This page collects calculated formation energies for 14 crystals of space group Im-3m. The calculations used r2SCAN as implemented in GPAW. The column for mean atomic mass is taken from the formula of each crystal rather than calculated.

```
crystal       formation energy (eV/atom)  mean atomic mass (u)
TeSe3                             0.2120                 91.13
Ca3Cu8                           −0.0896                 57.15
Hg4Pt                            −0.1602                199.49
Ca3Ag8                           −0.2131                 89.38
Cd7Pd3                           −0.2131                110.61
Ca3Cd8                           −0.2618                 92.68
CsRb3Au4                         −0.3304                147.15
Cs3KAu4                          −0.3440                153.21
Cs3RbAu4                         −0.3590                159.01
V3Rh12Sb                         −0.3663                 94.34
Sc4Cu3Au                         −0.4433                 70.93
TiV3Rh12                         −0.4800                 89.73
Ca3Au8                           −0.5263                154.18
Cs4Cd3PbBr12                     −1.5985                101.75
```

In this set, the mean atomic mass does not follow the formation energy in any clear way. TeSe3 has the highest formation energy, at 0.2120 eV/atom. Cs4Cd3PbBr12 has the lowest, at −1.5985 eV/atom.